The table below lists the minimum direct gap, ionisation energy and electron affinity of 14 films with (010) faces, as calculated with rev-vdW-DF2 in CP2K. The structures used here were relaxed beforehand with r2SCAN.

\begin{tabular}{lrrrrr}
\hline
crystal & crystal structure & film & minimum direct gap (eV) & ionisation energy (eV) & electron affinity (eV) \\
\hline
RuPSe(010) & P2\_1/c & 5.9 Å & 0.3 & 5.1 & 4.859 \\
GaIn2AsP2(010) & Imm2 & 18.4 Å & 0.6 & 5.1 & 4.436 \\
Sr3As4(010) & Fdd2 & 13.3 Å & 0.7 & 3.5 & 2.862 \\
BaTiAg2S4(010) & I222 & 10.5 Å & 0.8 & 5.6 & 4.820 \\
ScAl5N6(010) & C2/m & 13.2 Å & 1.0 & 4.8 & 3.839 \\
Al4GaSb5(010) & Imm2 & 10.9 Å & 1.1 & 4.9 & 4.243 \\
AlGa3PN3(010) & Cm & 8.3 Å & 1.2 & 5.3 & 4.068 \\
Sc3In2N5(010) & Immm & 4.5 Å & 1.4 & 4.2 & 2.796 \\
Al2GaAsP2(010) & Imm2 & 7.8 Å & 1.7 & 5.6 & 4.381 \\
LiInSe2(010) & Pna2\_1 & 8.4 Å & 1.8 & 6.1 & 4.308 \\
TaTlS3(010) & Pnma & 6.9 Å & 2.0 & 6.2 & 4.133 \\
GaAlN2(010) & Cm & 7.9 Å & 2.2 & 5.9 & 3.694 \\
MgSiN2(010) & Pna2\_1 & 6.5 Å & 3.0 & 5.7 & 3.045 \\
Y2Si2O7(010) & P2\_1/c & 10.8 Å & 4.0 & 6.6 & 2.592 \\
\hline
\end{tabular}

On the whole, ionisation energy and minimum direct gap move in the same direction across the table, although individual crystals depart from this. One departure from the trend concerns BaTiAg2S4(010) and Sc3In2N5(010). With an ionisation energy of 5.6 eV, BaTiAg2S4(010) lies above Sc3In2N5(010) at 4.2 eV, but its minimum direct gap, 0.8 eV, is smaller than that of Sc3In2N5(010), 1.4 eV. A further exception is found for RuPSe(010) and ScAl5N6(010). The ionisation energy of RuPSe(010) is higher (5.1 eV against 4.8 eV), yet its minimum direct gap is smaller than that of ScAl5N6(010) (0.3 eV against 1.0 eV).